The table below lists the calculated minimum direct gap and maximum zone-centre phonon frequency without LO shift of 12 crystals that contain antimony, obtained with r2SCAN in the unnamed plane-wave code.

| crystal | minimum direct gap (eV) | max. phonon at Γ, no LO shift (cm⁻¹) |
|---|---|---|
| BaSb2O6 (P-31m) | 3.93 | 661 |
| K2TaSbO6 (P4/mmm) | 2.19 | 822 |
| Mg2SbN3 (Cmc2_1) | 1.98 | 741 |
| Al6SbAs3P2 (Cm) | 1.93 | 410 |
| B3SbAsP (P3m1) | 1.65 | 760 |
| Ga3SbN2 (Cmc2_1) | 1.53 | 581 |
| Al2SbP (R3m) | 0.88 | 418 |
| AlGa2Sb2As (C222_1) | 0.79 | 348 |
| K2SrCdSb2 (Pmc2_1) | 0.71 | 153 |
| Ga3Sb2P (Imm2) | 0.51 | 351 |
| Zn2SiGeSb4 (I-4) | 0.50 | 332 |
| CoSb3 (Im-3) | 0.43 | 268 |

Reading down the column, K2TaSbO6 has the highest maximum zone-centre phonon frequency without LO shift, 822 cm⁻¹, and K2SrCdSb2 the lowest, 153 cm⁻¹. Next, set maximum zone-centre phonon frequency without LO shift against minimum direct gap. On the whole, the crystals with a higher maximum zone-centre phonon frequency without LO shift are those with a larger minimum direct gap. Against the tendency, B3SbAsP combines a higher maximum zone-centre phonon frequency without LO shift than BaSb2O6 (760 cm⁻¹ against 661 cm⁻¹) with a minimum direct gap that is smaller (1.65 eV against 3.93 eV).